The table lists the density of states near the Fermi level, net spin moment per atom and degree of spin polarisation near the Fermi level of 13 crystals of space group P4/mmm, calculated with PBEsol in VASP.

```
crystal    DOS within 0.2 eV of the Fermi level (states/eV per atom)  net moment per atom (μB)  degree of spin polarisation (%)
Nd2TiZnO6                                                       1.58                      0.63                             97.0
LaAl2FeO6                                                       0.13                      0.50                             84.5
MnAl2Ir                                                         0.52                      0.39                             69.6
CoPd3                                                           1.58                      0.72                             58.6
Fe3Co2Pd                                                        0.69                      1.98                             57.6
Fe4CoPt5                                                        0.75                      1.51                             43.5
GaFe3Co4                                                        0.57                      1.76                             38.6
GdPtSn2                                                         0.61                      1.75                             17.7
MgCu3O4                                                         0.58                      0.10                             14.5
Zn2CrAu                                                         0.46                      0.84                             14.5
Mn4Al5Fe                                                        0.69                      0.83                              5.8
Ti3Ag5                                                          0.81                      0.20                              2.3
MgTiPt2                                                         0.59                      0.07                              0.3
```

Crystals that contain aluminium (3 of them) have an average density of states near the Fermi level of 0.45 states/eV per atom, and the others one of 0.82 states/eV per atom. Across this table, the net spin moment per atom gives no clear guide to the density of states near the Fermi level.